Crystals that contain lithium: densities of states near the Fermi level

Calculated with PBE in CP2K 2026.2, the densities of states near the Fermi level of 10 crystals that contain lithium are summarized in the following table. Structural relaxation had been carried out beforehand with PBEsol. Unlike the other columns, the mean atomic mass is obtained from the formula rather than from the calculations.

```
crystal            DOS within 0.2 eV of the Fermi level (states/eV per atom)  mean atomic mass (u)
Li6CS (P-6m2)                                                          0.101                 10.71
Li4CuF5 (I4/mmm)                                                       0.077                 18.63
Li2NbCuO4 (P-6m2)                                                      0.274                 29.29
LiNbNCl (P-6m2)                                                        0.507                 37.33
Li2Sb (P4/nmm)                                                         0.249                 45.21
CsLi2CuS2 (P-6m2)                                                      0.179                 45.74
LiW2O6 (Fm-3m)                                                         0.146                 52.29
Li3Au (Fm-3m)                                                          0.332                 54.45
LiNiAgTe2 (C2/m)                                                       0.575                 85.74
Li3TaTe4 (Pm-3m)                                                       0.881                 89.02
```

Of all entries, Li3TaTe4 has the highest density of states near the Fermi level (0.881 states/eV per atom) and Li4CuF5 the lowest (0.077 states/eV per atom). With few exceptions, the mean atomic mass is higher where the density of states near the Fermi level is higher.

One departure from this trend involves Li2NbCuO4 and LiW2O6: although the density of states near the Fermi level of Li2NbCuO4 is higher (0.274 states/eV per atom versus 0.146 states/eV per atom), its mean atomic mass, 29.29 u, is lower than that of LiW2O6, 52.29 u. Likewise, LiNbNCl shows a higher density of states near the Fermi level than CsLi2CuS2 (0.507 states/eV per atom and 0.179 states/eV per atom, respectively) but a mean atomic mass that is lower (37.33 u against 45.74 u). Separating the 3 crystals that contain copper from the rest gives mean densities of states near the Fermi level of 0.177 states/eV per atom and 0.399 states/eV per atom, respectively.